**Table of shortest interatomic distance and band gap for crystals with the zinc-blende structure**

I calculated the shortest interatomic distance and band gap of 16 crystals with the zinc-blende structure with PBE, using the unnamed plane-wave code, and the table lists the results.

```
crystal	shortest distance (Å)	band gap (eV)
LiF	1.890	7.65
NaCl	2.708	4.85
BN	1.569	4.46
KI	3.460	3.90
NaI	3.102	3.77
AlN	1.907	3.31
TlBr	3.248	2.96
BaS	3.046	2.75
GaN	1.970	1.54
YSb	3.010	1.46
AgI	2.870	1.34
CdS	2.566	1.04
HgS	2.595	0.00
VS	2.321	0.00
InSb	2.873	0.00
InN	2.186	0.00
```

Of the crystals listed, KI has the largest shortest interatomic distance, 3.460 Å, and BN the smallest, 1.569 Å. Between shortest interatomic distance and band gap there is no evident link in these data.